This table lists the substitution energy, change in volume per atom and distance to the site's neighbours of 12 chlorine-doped crystals, calculated with SevenNet-l3i5+D3(BJ) in SevenNet 0.13.0.

```
crystal      crystal structure                                                                defect  substitution energy (eV)  change in volume (%)  mean distance to neighbours (Å)
BN                    wurtzite                                            Cl-doped, cell of 72 atoms                       4.6                  1.20                            1.842
Y2SiGeO7                    Cm                                            Cl-doped, cell of 33 atoms                       3.8                  2.75                            2.133
ZnSn3O4                   Pmm2                                            Cl-doped, cell of 32 atoms                       1.2                  4.34                            2.362
Al4Se3S                   P3m1                                            Cl-doped, cell of 32 atoms                       0.1                  3.08                            2.495
Ca3GeO                   Pm-3m                                            Cl-doped, cell of 40 atoms                       4.0                  3.14                            2.535
LuScSi2O7                   C2                                            Cl-doped, cell of 33 atoms                       4.1                  2.88                            2.581
PtSn2S6                  P-3m1                                            Cl-doped, cell of 36 atoms                       0.2                  0.72                            2.593
GaSe                  P6_3/mmc  Cl-doped, +2.4% biaxial strain in the (0001) plane, cell of 32 atoms                      −0.2                  0.44                            2.616
Ca3PbO                   Pm-3m                                            Cl-doped, cell of 35 atoms                       3.0                  2.75                            2.623
HfSnSeS3                  P3m1                                            Cl-doped, cell of 24 atoms                      −0.4                  0.08                            2.666
Sn4Se3S5                    Pm                                            Cl-doped, cell of 24 atoms                      −1.1                  0.22                            2.789
BiSb3Te3Se3                R3m                                            Cl-doped, cell of 30 atoms                      −0.5                  0.68                            3.086
```

The change in volume per atom ranges from 0.08 % for Cl-doped HfSnSeS3 to 4.34 % for Cl-doped ZnSn3O4. A larger distance to the site's neighbours goes, for most of the crystals, with a smaller change in volume per atom. The tendency does not hold for Cl-doped Ca3GeO and Cl-doped BN. Although the distance to the site's neighbours of Cl-doped Ca3GeO is larger (2.535 Å compared with 1.842 Å), its change in volume per atom, 3.14 %, is larger than that of Cl-doped BN, 1.20 %. Another exception is found for Cl-doped Al4Se3S and Cl-doped Y2SiGeO7. Of the two, Cl-doped Al4Se3S has the larger distance to the site's neighbours, at 2.495 Å against 2.133 Å, while its change in volume per atom (3.08 %) is larger than that of Cl-doped Y2SiGeO7 (2.75 %). For the 5 crystals that contain oxygen, the change in volume per atom averages 3.17 %. The other crystals average 0.92 %. Cl-doped GaSe and Cl-doped Ca3PbO have nearly the same distance to the site's neighbours (2.616 Å and 2.623 Å) but clearly different values of the change in volume per atom (0.44 % and 2.75 %).

All defects in this set are neutral. Their energies refer to exchange of atoms with the pure elements.